### Formation energy, mean nearest-neighbour distance and density of crystals of space group R-3m that contain silicon

Calculations with MACE-MPA-0 in MACE gave the formation energy, mean nearest-neighbour distance and density listed here for 13 crystals of space group R-3m that contain silicon. The mean atomic mass is taken from the formula rather than from the calculations.

```
crystal,formation energy (eV/atom),mean atomic mass (u),mean nearest-neighbour distance (Å),density (g/cm³)
Fe2Co4SiSb,-0.147,62,2.372,8.51
ZrNiSi4,-0.380,44,2.399,4.58
Fe2Co4SiPb,-0.005,73,2.375,9.51
TiSi5N8,-0.981,21,1.837,3.99
ZrSi5N8,-0.829,25,1.859,4.33
SiCO4,-1.788,17,1.433,2.13
Nb2CoNiSi2,-0.138,60,2.421,6.53
NiPtSi4,-0.353,61,2.388,6.76
MoSiN2,-0.361,38,2.029,6.79
FeNiSi4,-0.353,38,2.325,4.71
Ni3IrSi8,-0.384,49,2.362,5.86
CoPdRu2Si8,-0.303,49,2.388,5.49
HfSi5N8,-0.922,31,1.854,5.50
```

The formation energy and the mean atomic mass tend to rise together: a higher formation energy usually goes with a higher mean atomic mass. FeNiSi4 departs from this pattern relative to Ni3IrSi8. Its formation energy is higher, -0.353 eV/atom against -0.384 eV/atom, while its mean atomic mass is lower, 38 u against 49 u. Going down the group, the formation energy does not move in one direction: TiSi5N8 -0.981 eV/atom, ZrSi5N8 -0.829 eV/atom, HfSi5N8 -0.922 eV/atom.

Some of these crystals exist only on paper. Calculations like these do not show whether they can be made.